**Density, formation energy and volume per atom for a set of crystals that contain niobium**

For 9 crystals that contain niobium, the following table gives the density, formation energy and volume per atom as calculated with PBEsol in VASP 6.6.1.

| crystal | structure | density (g/cm³) | formation energy (eV/atom) | volume per atom (Å³) |
|---|---|---|---|---|
| TaNb3P4 | P3m1 | 6.45 | -0.171 | 18.8 |
| Ta2Nb3As5 | R-3m | 9.52 | -0.180 | 17.7 |
| NbW4 | R-3m | 17.31 | -0.045 | 15.9 |
| TiNbRh4 | F-43m | 10.15 | -0.260 | 15.1 |
| Ba2NbSbO6 | Amm2 | 6.55 | -2.549 | 14.8 |
| TaNb2VO10 | Cm | 5.20 | -2.648 | 13.2 |
| NbGaO2 | R-3m | 6.50 | -1.810 | 12.4 |
| Mg2NbBiN4 | I-4m2 | 7.07 | -0.484 | 11.9 |
| Zr2NbGeO8 | P-4m2 | 6.10 | -2.735 | 10.8 |

On the whole, the formation energy rises with the volume per atom, with some exceptions. Compared with Mg2NbBiN4, Ba2NbSbO6 has a larger volume per atom, 14.8 Å³ against 11.9 Å³, but a formation energy that is lower, -2.549 eV/atom against -0.484 eV/atom. The formation energy is highest for NbW4, at -0.045 eV/atom, and lowest for Zr2NbGeO8, at -2.735 eV/atom. Averaged over the 4 crystals that contain oxygen, the formation energy is -2.436 eV/atom, compared with -0.228 eV/atom for the rest.